For 16 crystals of four elements, the table gives the band gaps. These are calculated values, obtained with GLLB-SC in GPAW 26.7.0. We took the structures as relaxed with PBE and did not relax them again. Note that the mean atomic mass comes from the formula alone, not from the calculations.

```json
[
  {"crystal": "ZnCd2TeSe2 (Imm2)", "band gap (eV)": 1.05, "mean atomic mass (u)": 96},
  {"crystal": "Cd3HgSeS3 (P3m1)", "band gap (eV)": 0.82, "mean atomic mass (u)": 89},
  {"crystal": "TiZnTl2S4 (C2/m)", "band gap (eV)": 1.03, "mean atomic mass (u)": 81},
  {"crystal": "AlGaIn2As4 (Fmm2)", "band gap (eV)": 0.63, "mean atomic mass (u)": 78},
  {"crystal": "Ba2ZrHfO6 (Fm-3m)", "band gap (eV)": 6.29, "mean atomic mass (u)": 64},
  {"crystal": "ZrHfTi2S8 (P2)", "band gap (eV)": 1.25, "mean atomic mass (u)": 52},
  {"crystal": "Ca2Zn2SeS3 (P3m1)", "band gap (eV)": 2.80, "mean atomic mass (u)": 48},
  {"crystal": "ZrTiSn2O6 (Pmm2)", "band gap (eV)": 2.89, "mean atomic mass (u)": 47},
  {"crystal": "Sr2TiSnO6 (I4/m)", "band gap (eV)": 5.01, "mean atomic mass (u)": 44},
  {"crystal": "Zn2SiSnN4 (Pc)", "band gap (eV)": 2.62, "mean atomic mass (u)": 42},
  {"crystal": "Na2TaNbO6 (R3)", "band gap (eV)": 6.91, "mean atomic mass (u)": 42},
  {"crystal": "ZrHfTi2O8 (C222)", "band gap (eV)": 4.32, "mean atomic mass (u)": 41},
  {"crystal": "AlGaCu2O4 (P-3m1)", "band gap (eV)": 2.44, "mean atomic mass (u)": 36},
  {"crystal": "Li2TaPO6 (P4/m)", "band gap (eV)": 4.06, "mean atomic mass (u)": 32},
  {"crystal": "RbAlSiO4 (P6_3)", "band gap (eV)": 8.49, "mean atomic mass (u)": 29},
  {"crystal": "NaLiP2F12 (R-3m)", "band gap (eV)": 12.61, "mean atomic mass (u)": 20}
]
```

The band gap spans from 0.63 eV for AlGaIn2As4 to 12.61 eV for NaLiP2F12. Crystals with a higher mean atomic mass mostly have a smaller band gap, though the trend is not strict. Compare Ba2ZrHfO6 and AlGaCu2O4. The mean atomic mass is higher for Ba2ZrHfO6 (64 u against 36 u), but the band gap of Ba2ZrHfO6 is larger (6.29 eV against 2.44 eV), contrary to the trend. Taking only the 4 crystals that contain sulfur, the mean band gap is 1.47 eV. The remaining crystals average 4.78 eV.

These calculations do not settle whether each crystal can be made. A few of them have so far been described only on paper.